Crystals that contain phosphorus compared by formation energy, transverse speed of sound and longitudinal speed of sound

The table lists formation energy, transverse speed of sound and longitudinal speed of sound for 9 crystals that contain phosphorus, all computed with PBEsol in the unnamed plane-wave code.

```
crystal        structure  formation energy (eV/atom)  transverse speed of sound (km/s)  longitudinal speed of sound (km/s)
CuAgSi4P6             Cm                     -0.1764                              3.69                                6.81
GaNi7P2           I4/mmm                     -0.5089                              3.22                                6.33
Al4SbAsP2            R3m                     -0.3743                              3.42                                6.12
Sr3Si2P4            C2/c                     -0.9039                              3.18                                5.37
Zn2GePbP4            I-4                     -0.0856                              2.83                                4.98
Al3Ga2InSb4P2         C2                     -0.1872                              2.64                                4.71
GaIn3SbP3            R3m                     -0.1579                              2.46                                4.50
MgSnAsP              R3m                     -0.2497                              2.27                                4.43
BaSrCd4P4           C2/m                     -0.6181                              2.53                                4.39
```

I see no consistent link between the formation energy and the transverse speed of sound in these data.